**Sheets that contain tungsten: calculated ionisation energy, electron affinity and band gap**

The table below lists the calculated ionisation energy, electron affinity and band gap of 7 sheets that contain tungsten. All values were obtained with HSEsol in VASP. The crystal structures used here had been relaxed beforehand with a different method, PBE.

| crystal | ionisation energy (eV) | electron affinity (eV) | band gap (eV) |
|---|---|---|---|
| WMoTe4 | 5.2 | 3.69 | 1.50 |
| WMoTe2Se2 | 5.3 | 3.66 | 1.68 |
| WMoTe2S2 | 5.4 | 3.63 | 1.74 |
| WMo2S6 | 6.3 | 4.24 | 2.08 |
| WMo3S8 | 6.3 | 4.16 | 2.17 |
| W3MoS8 | 6.2 | 3.98 | 2.24 |
| V2WMoO10 | 7.7 | 5.12 | 2.55 |

The band gap ranges from 1.50 eV for WMoTe4 up to 2.55 eV for V2WMoO10. In general, the ionisation energy is higher where the band gap is larger, although the trend is not strict. An exception is W3MoS8: its band gap is larger than that of WMo2S6 (2.24 eV against 2.08 eV), yet its ionisation energy is lower (6.2 eV against 6.3 eV). Of the entries, 3 crystals contain tellurium, and their mean band gap is 1.64 eV, whereas the remaining crystals average 2.26 eV.